The table lists the maximum atomic spin moment and density of states near the Fermi level of 7 nitrogen-doped crystals, calculated with PBEsol in VASP.

```
crystal  crystal structure                     defect  max. spin moment of an atom (μB)  DOS within 0.4 eV of the Fermi level (states/eV per atom)
MnCo3O4               Cmmm  N-doped, cell of 24 atoms                              3.81                                                       0.88
LaFeO3                Pnma  N-doped, cell of 40 atoms                              2.56                                                       0.53
MnCrO4                Cmmm  N-doped, cell of 24 atoms                              2.38                                                       0.41
MnB2                P6/mmm  N-doped, cell of 24 atoms                              2.16                                                       0.37
NbMnC                 Pnc2  N-doped, cell of 24 atoms                              1.95                                                       0.70
Fe2B                I4/mcm  N-doped, cell of 24 atoms                              1.83                                                       0.86
FeCo3S8                R-3  N-doped, cell of 24 atoms                              0.69                                                       0.48
```

The values of density of states near the Fermi level scatter without a clear dependence on maximum atomic spin moment. Of all entries, N-doped MnCo3O4 has the largest maximum atomic spin moment, at 3.81 μB, and N-doped FeCo3S8 the smallest maximum atomic spin moment, at 0.69 μB. The 3 crystals that contain oxygen have a mean maximum atomic spin moment of 2.92 μB, the others one of 1.66 μB.